### Table of volume per atom and minimum direct gap for crystals of three elements

Using the unnamed code and r2SCAN+D3(BJ)-ATM+SOC, we obtained the volume per atom and minimum direct gap of 13 crystals of three elements, listed in the table that follows.

| crystal | volume per atom (Å³) | minimum direct gap (eV) |
|---|---|---|
| KCuO (I4/mmm) | 19.18 | 1.7 |
| LaAlO3 (cubic perovskite) | 10.79 | 4.1 |
| MoTeS (P6_3mc) | 21.43 | 1.4 |
| KAgO (I4/mmm) | 21.54 | 2.0 |
| KLiO (I4/mmm) | 19.33 | 2.0 |
| Be5CdTe6 (P31m) | 24.07 | 2.5 |
| Zn5CdTe6 (P31m) | 29.20 | 1.4 |
| LuVO4 (I4_1/amd) | 12.66 | 3.3 |
| W3MoS8 (P-6m2) | 18.18 | 1.4 |
| GaTlS2 (P-6m2) | 24.57 | 0.8 |
| LaCuO2 (R-3m) | 17.96 | 2.7 |
| NaTaO3 (cubic perovskite) | 12.20 | 3.3 |
| Hf2GeN4 (I-42d) | 12.64 | 2.1 |

The volume per atom is largest for Zn5CdTe6 (29.20 Å³) and smallest for LaAlO3 (10.79 Å³). Crystals with a larger volume per atom tend to have a smaller minimum direct gap, though not necessarily without exceptions. The trend does not hold for Be5CdTe6 and W3MoS8. Although the volume per atom of Be5CdTe6 is larger (24.07 Å³ versus 18.18 Å³), its minimum direct gap (2.5 eV) is larger than that of W3MoS8 (1.4 eV). Of the crystals listed, 3 contain tellurium. Their volume per atom averages 24.90 Å³, against 16.91 Å³ for the remaining ones.